The table lists the mean nearest-neighbour distance and net spin moment per atom of 12 films with (110) faces. All values were calculated with PBEsol in VASP.

```
crystal        crystal structure                     film  mean nearest-neighbour distance (Å)  net moment per atom (μB)
FePd(110)                 P4/mmm                    9.4 Å                                2.576                       1.7
Fe2PdPt(110)                Pmmm                    8.7 Å                                2.595                       1.7
GdC2(110)                 I4/mmm                    7.8 Å                                1.689                       2.3
Fe2PdRu(110)              P4/mmm                    8.4 Å                                2.519                       1.8
TiTa2(110)                     –  14 Å, Ti at the surface                                2.741                       0.3
Al2FeNi3(110)                  –  12 Å, Fe at the surface                                2.436                       0.6
CoNiPd(110)                 I4mm                    7.3 Å                                2.401                       1.0
FeRh(110)              CsCl type                   12.6 Å                                2.537                       2.1
Fe2Co5(110)                    –   9 Å, Fe at the surface                                2.405                       2.0
AlCoNiRu(110)              F-43m                    8.1 Å                                2.448                       0.5
TbSe(110)              rock salt                    4.1 Å                                2.768                       2.8
FeNiPt2(110)                Pmmm                    8.6 Å                                2.582                       1.1
```

No clear link between the net spin moment per atom and the mean nearest-neighbour distance appears in this table. Of the crystals in the table, 4 contain nickel. For these, the net spin moment per atom averages 0.8 μB. For the rest, it averages 1.8 μB.